Each row of the table is one of 11 crystals that contain scandium. The elastic constant C33, maximum zone-centre phonon frequency without LO shift, elastic constant C11 and elastic constant C13 are given for each. The calculations used SevenNet-l3i5 and were run in SevenNet.

| crystal | structure | C33 (GPa) | max. phonon at Γ, no LO shift (cm⁻¹) | C11 (GPa) | C13 (GPa) |
|---|---|---|---|---|---|
| Sc2AlBi3 | P-6m2 | 59.04 | 182.95 | 56.2 | 43.22 |
| ScGa2InSe6 | P-3m1 | 27.58 | 208.56 | 59.2 | 10.39 |
| ScInCdO4 | R3m | 212.84 | 560.36 | 192.5 | 86.54 |
| ScIn5N6 | R3 | 196.28 | 550.39 | 192.7 | 87.08 |
| Sc2Ga2SbN5 | I-4m2 | 191.37 | 578.42 | 209.8 | 120.49 |
| ScInO3 | P3m1 | 146.05 | 555.05 | 227.0 | 69.47 |
| MgScHC | P4/mmm | 257.97 | 862.28 | 238.2 | 37.79 |
| Ba2ScSbO6 | P4/mmm | 203.17 | 641.15 | 248.3 | 66.06 |
| ScInO3 | R-3 | 215.65 | 591.08 | 267.8 | 107.50 |
| ScGaIn2O6 | R3 | 227.78 | 598.42 | 279.8 | 109.77 |
| Y2Sc3GaN6 | P3m1 | 350.62 | 635.58 | 316.9 | 100.90 |

There is a trend here. As the maximum zone-centre phonon frequency without LO shift goes up, the elastic constant C33 tends to go up too. Expect some exceptions. Not every pair follows the trend. For Ba2ScSbO6 the maximum zone-centre phonon frequency without LO shift is 641.15 cm⁻¹ and the elastic constant C33 is 203.17 GPa. For ScInO3 (R-3) they are 591.08 cm⁻¹ and 215.65 GPa. So Ba2ScSbO6 has the higher maximum zone-centre phonon frequency without LO shift, but its elastic constant C33 is lower. Compare Ba2ScSbO6 and Y2Sc3GaN6. Their maximum zone-centre phonon frequency without LO shift is nearly the same: 641.15 cm⁻¹ and 635.58 cm⁻¹. Their elastic constant C33 is clearly not: 203.17 GPa and 350.62 GPa.